Computed electron affinity, band gap and ionisation energy across films with (100) faces

Each row below is one of 11 films with (100) faces, with its electron affinity, band gap and ionisation energy as calculated by GPAW using PBE0@PBE. Before these calculations, the crystal structures had been relaxed with PBEsol.

```
crystal         crystal structure                    film  electron affinity (eV)  band gap (eV)  ionisation energy (eV)
ZrHfO4(100)                  Pmmn                   5.4 Å                    1.15           5.06                     6.2
LiGaS2(100)                Pna2_1                  16.4 Å                    2.84           4.37                     7.2
ZnCl2(100)                 Pna2_1                   6.4 Å                    2.19           6.70                     8.9
AgBiSCl2(100)                Cmcm                   4.0 Å                    3.60           3.93                     7.5
HfO2(100)                I4_1/amd                   7.9 Å                    1.54           6.79                     8.3
GaAlN2(100)                 P-4m2                   4.7 Å                    3.29           3.34                     6.6
SnSiO4(100)                Pmn2_1                   5.9 Å                    5.43           3.86                     9.3
AlIn2SbP2(100)               Imm2                  10.5 Å                    3.67           1.95                     5.6
SiGeN2O(100)                    –  10 Å, N at the surface                    2.99           5.14                     8.1
ZrO2(100)                P4_2/nmc                   5.4 Å                    1.13           5.15                     6.3
AlBN2(100)                 Pmn2_1                   7.1 Å                    1.67           4.83                     6.5
```

At the upper end of the band gap range is HfO2(100), with 6.79 eV. At the lower end is AlIn2SbP2(100), with 1.95 eV. As a rule of thumb for this set, the larger the electron affinity, the smaller the band gap, with some exceptions. An example that goes the other way: the electron affinity of ZnCl2(100) (2.19 eV) is larger than that of ZrHfO4(100) (1.15 eV), and still ZnCl2(100) has a larger band gap, 6.70 eV compared with 5.06 eV. AgBiSCl2(100) and AlIn2SbP2(100) have nearly the same electron affinity (3.60 eV and 3.67 eV), but their band gaps clearly differ: 3.93 eV against 1.95 eV. The 3 crystals that contain aluminium have a mean band gap of 3.37 eV. The others average 5.12 eV.